Sheets that contain selenium: band gap and mean nearest-neighbour distance

The table below lists the band gap and mean nearest-neighbour distance of 13 sheets that contain selenium, all calculated with LDA in the unnamed code.

| crystal | form | band gap (eV) | mean nearest-neighbour distance (Å) |
|---|---|---|---|
| Bi3Se4 | 2 layers | 0.0 | 2.8760 |
| InBiSe3 | single layer | 0.0 | 2.7416 |
| SnSe2 | single layer | 0.7 | 2.6887 |
| Sn2Se3S | single layer | 0.7 | 2.6349 |
| Ta3CrTe7Se | single layer | 0.0 | 2.6151 |
| ZrSnSe2S2 | single layer | 0.0 | 2.5878 |
| GaInSe3 | single layer | 0.0 | 2.5605 |
| Ta3NbSe8 | single layer | 0.0 | 2.5326 |
| TiTa3Se8 | single layer | 0.0 | 2.5229 |
| Ta3CrSe8 | single layer | 0.0 | 2.4943 |
| WSeS | single layer | 1.8 | 2.4280 |
| Pt3Se4S2 | single layer | 1.5 | 2.4231 |
| CuSe2C2N2 | single layer | 0.0 | 1.4366 |

The mean nearest-neighbour distance and the band gap show no clear relation in this table. The largest mean nearest-neighbour distance belongs to Bi3Se4 (2.8760 Å) and the smallest to CuSe2C2N2 (1.4366 Å).